**Maximum atomic spin moment and gap between filled and empty levels, computed for point defects in crystals that contain iron**

The following table gives maximum atomic spin moment and gap between filled and empty levels for 7 point defects in crystals that contain iron, as calculated by VASP at the mBJ level. All structures had been relaxed beforehand using r2SCAN.

| crystal | crystal structure | defect | max. spin moment of an atom (μB) | gap between filled and empty levels (eV) |
|---|---|---|---|---|
| Mg2FeH6 | Fm-3m | H vacancy, cell of 35 atoms | 0.6 | 1.66 |
| ScFeBi2O6 | R3 | 16.7% Cl | 3.7 | 1.62 |
| Na4FeO4 | P-1 | 6.25% Mg | 4.0 | 1.50 |
| BiFeO3 | R3c | K-doped, cell of 40 atoms | 4.0 | 1.07 |
| FeP2 | Pnnm | P vacancy, cell of 23 atoms | 1.6 | 0.00 |
| FeSi | P2_13 | 12.5% Mn | 2.4 | 0.00 |
| CaMgFeH6 | F-43m | Al-doped, cell of 36 atoms | 0.3 | 0.00 |

Across the listed crystals, gap between filled and empty levels and maximum atomic spin moment vary without a clear connection. Crystals that contain oxygen (3 entries) have a mean maximum atomic spin moment of 3.9 μB, the others one of 1.2 μB.